### The formation energy, density, density of states near the Fermi level and mean nearest-neighbour distance of crystals of space group P4/mmm that contain ruthenium

For this comparison I took 11 crystals of space group P4/mmm that contain ruthenium and calculated their formation energy, density, density of states near the Fermi level and mean nearest-neighbour distance with PBEsol, using GPAW 26.7.0.

| crystal | formation energy (eV/atom) | density (g/cm³) | DOS within 0.2 eV of the Fermi level (states/eV per atom) | mean nearest-neighbour distance (Å) |
|---|---|---|---|---|
| La2ScRuO6 | -2.75 | 6.907 | 0.336 | 2.138 |
| Co2RuSi3 | -0.55 | 7.518 | 0.533 | 2.424 |
| CoRuSi2 | -0.58 | 7.807 | 0.465 | 2.439 |
| Al4Co3Ru | -0.60 | 6.752 | 0.396 | 2.477 |
| Ti2Ru3Mo | -0.41 | 9.634 | 0.646 | 2.618 |
| NbAl2Ru3 | -0.58 | 8.869 | 0.411 | 2.620 |
| AgRu3 | 0.36 | 12.057 | 1.288 | 2.642 |
| Ti2NbRu3 | -0.56 | 9.361 | 0.555 | 2.646 |
| NbCoRu2 | -0.15 | 10.960 | 1.088 | 2.666 |
| CoRuSn4 | -0.11 | 8.791 | 0.723 | 2.671 |
| NbRu | -0.18 | 10.436 | 1.159 | 2.724 |

The largest mean nearest-neighbour distance in the table belongs to NbRu, at 2.724 Å, and the smallest to La2ScRuO6, at 2.138 Å. I see a general tendency for the mean nearest-neighbour distance to be larger when the density of states near the Fermi level is higher. It is a tendency, not a law. The tendency does not hold for AgRu3 compared with CoRuSn4. Although the density of states near the Fermi level of AgRu3 is higher (1.288 states/eV per atom against 0.723 states/eV per atom), its mean nearest-neighbour distance, 2.642 Å, is smaller than the 2.671 Å of CoRuSn4.